# Minimum direct gap, mean nearest-neighbour distance and density of crystals of space group I4/mmm

For 10 crystals of space group I4/mmm, we calculated the minimum direct gap, mean nearest-neighbour distance and density. The calculations used optB88-vdW and were carried out in CP2K.

```
crystal   minimum direct gap (eV)  mean nearest-neighbour distance (Å)  density (g/cm³)
CaC2                         2.53                                 1.69             2.24
Rb2PtH4                      2.56                                 2.04             4.26
Sr2TiO4                      2.15                                 2.12             4.91
Sr2ZrO4                      3.38                                 2.18             4.97
Ba3Zr2O7                     3.32                                 2.29             5.92
Sn4PbTe5                     0.38                                 3.25             6.29
Ba2SnO4                      2.52                                 2.27             6.29
Sr2HfO4                      4.05                                 2.17             6.48
Ba2PbO4                      1.36                                 2.32             6.96
Ba2HfO4                      3.74                                 2.27             7.23
```

As a rule, the mean nearest-neighbour distance is larger where the density is higher. Ba2HfO4 and Sn4PbTe5 break the pattern. The density of Ba2HfO4, 7.23 g/cm³, is higher than the 6.29 g/cm³ of Sn4PbTe5. Even so, its mean nearest-neighbour distance is smaller: 2.27 Å against 3.25 Å. Of all the crystals here, Sn4PbTe5 has the largest mean nearest-neighbour distance, at 3.25 Å. CaC2 has the smallest, at 1.69 Å.